### Films that contain iridium and their work function and mean nearest-neighbour distance

For 11 films that contain iridium, the table gives the work function and mean nearest-neighbour distance. These values come from calculations with r2SCAN, carried out in the unnamed plane-wave code.

| crystal | crystal structure | film | work function (eV) | mean nearest-neighbour distance (Å) |
|---|---|---|---|---|
| Mg3Mn3Ir2(0001) | – | 8 Å, Mg at the surface | 4.148 | 2.4205 |
| NiIrSn4(101) | P4/mmm | 3.6 Å | 4.197 | 2.6711 |
| Al6Cu3Ir(11-20) | P3m1 | 8.3 Å | 4.721 | 2.4529 |
| Cu2Rh3Ir(100) | – | 13 Å, Cu at the surface | 4.776 | 2.6165 |
| Ni2PtIrSi2Ge2(010) | – | 12 Å, Ir at the surface | 4.824 | 2.3362 |
| CoIrSi2(100) | P2_1 | 9.2 Å | 4.852 | 2.2941 |
| IrRuSi2(110) | P4/mmm | 14.8 Å | 4.855 | 2.4629 |
| VRh5Ir3(100) | – | 8 Å, Ir at the surface | 4.870 | 2.5754 |
| Ir3W(10-11) | P6_3/mmc | 9.7 Å | 4.901 | 2.6306 |
| Cu5Ir(100) | C2/m | 6.3 Å | 5.068 | 2.5369 |
| Mn3Ir(0001) | – | 8 Å, Mn at the surface | 5.070 | 2.3509 |

The work function spans from 4.148 eV for Mg3Mn3Ir2(0001) up to 5.070 eV for Mn3Ir(0001). If we set the mean nearest-neighbour distance against the work function, no clear pattern emerges for these crystals.